Here we give the maximum zone-centre phonon frequency without LO shift and Young's modulus for 20 crystals of space group Pmm2. These are calculated values, obtained with PBE in the unnamed plane-wave code. Unlike the other columns, the mean atomic mass comes from the formula alone, not from the calculations.

| crystal | max. phonon at Γ, no LO shift (cm⁻¹) | mean atomic mass (u) | Young's modulus (GPa) |
|---|---|---|---|
| SrHf2SnO6 | 727.1 | 65.9 | 149.46 |
| SrTi2PbO6 | 749.5 | 48.7 | 97.15 |
| SrHf2PbO6 | 734.1 | 74.8 | 157.08 |
| ZnAg6Si | 233.0 | 92.6 | 74.90 |
| TaNb3N4 | 574.7 | 64.5 | 569.84 |
| Hf3TiSe8 | 300.5 | 101.3 | 20.89 |
| AlGaPN | 548.7 | 35.4 | 163.93 |
| Pt3Ru5 | 216.5 | 136.3 | 309.06 |
| Mg2CdHgSe4 | 268.5 | 84.7 | 40.76 |
| SrZr2PbO6 | 709.9 | 57.3 | 135.20 |
| ScIn5N6 | 583.6 | 58.6 | 130.70 |
| SrCaHf2O6 | 762.9 | 58.1 | 148.49 |
| Zr3HfO8 | 675.9 | 48.3 | 118.82 |
| SrHgPI | 316.0 | 111.5 | 31.97 |
| In2CuAg4Pd | 165.9 | 103.9 | 61.86 |
| KLaSn2O6 | 698.1 | 51.1 | 196.29 |
| Zn2Cd2TeSe3 | 194.1 | 90.0 | 50.33 |
| Li3Ag3Sn2 | 338.8 | 72.7 | 64.50 |
| Co5Rh | 289.2 | 66.3 | 263.24 |
| SrCaSn2O6 | 723.6 | 46.1 | 165.10 |

In this set, a higher maximum zone-centre phonon frequency without LO shift generally comes with a lower mean atomic mass, although the relation is not strict. The rule does not hold for every pair. Although SrHf2PbO6 has the higher maximum zone-centre phonon frequency without LO shift (734.1 cm⁻¹, compared with 548.7 cm⁻¹ for AlGaPN), its mean atomic mass of 74.8 u is higher than the 35.4 u of AlGaPN.

SrHf2SnO6 and Zr3HfO8 also go against the tendency: SrHf2SnO6 has the higher maximum zone-centre phonon frequency without LO shift (727.1 cm⁻¹ against 675.9 cm⁻¹), yet its mean atomic mass is higher than that of Zr3HfO8 (65.9 u against 48.3 u). In SrTi2PbO6 749.5 cm⁻¹, SrZr2PbO6 709.9 cm⁻¹, SrHf2PbO6 734.1 cm⁻¹, only one element changes down a group, yet the maximum zone-centre phonon frequency without LO shift neither rises nor falls throughout. Of all the crystals in the table, SrCaHf2O6 has the highest maximum zone-centre phonon frequency without LO shift (762.9 cm⁻¹) and In2CuAg4Pd has the lowest maximum zone-centre phonon frequency without LO shift (165.9 cm⁻¹). If we split the table into crystals that contain oxygen and those that do not, the 8 in the first group have a mean maximum zone-centre phonon frequency without LO shift of 722.6 cm⁻¹ and the rest a mean of 335.8 cm⁻¹.

It should be kept in mind that such calculations cannot tell us whether every one of these crystals can actually be made. Some are known only on paper.